We calculate the phonon-limited electron mobility at 300 K and Young's modulus of 6 crystals of space group I-42d with r2SCAN, using VASP 6.6.1, and collect the results below. Mobilities combine HSE06 bands (VASP) with GGA electron–phonon couplings (Quantum ESPRESSO).

| crystal | electron mobility at 300 K (cm²/(V s)) | Young's modulus (GPa) |
|---|---|---|
| AlInAs2 | 3645.7 | 92.76 |
| CdGeN2 | 857.9 | 191.02 |
| SiS2 | 131.3 | 53.48 |
| SnS2 | 86.4 | 20.94 |
| SiTe2 | 74.2 | 28.35 |
| GeS2 | 15.9 | 40.41 |

- The Young's modulus ranges from 20.94 GPa for SnS2 up to 191.02 GPa for CdGeN2.
- The Young's modulus and the phonon-limited electron mobility at 300 K mostly increase together across the table.
- The trend fails for GeS2 against SnS2: GeS2 leads in Young's modulus (40.41 GPa against 20.94 GPa), but its phonon-limited electron mobility at 300 K is lower (15.9 cm²/(V s) against 86.4 cm²/(V s)).
- Moving one element down its group, the Young's modulus falls at each step: SiS2 53.48 GPa, GeS2 40.41 GPa, SnS2 20.94 GPa.
- Splitting the table, the 3 crystals that contain sulfur give a mean Young's modulus of 38.28 GPa, the remaining ones 104.04 GPa.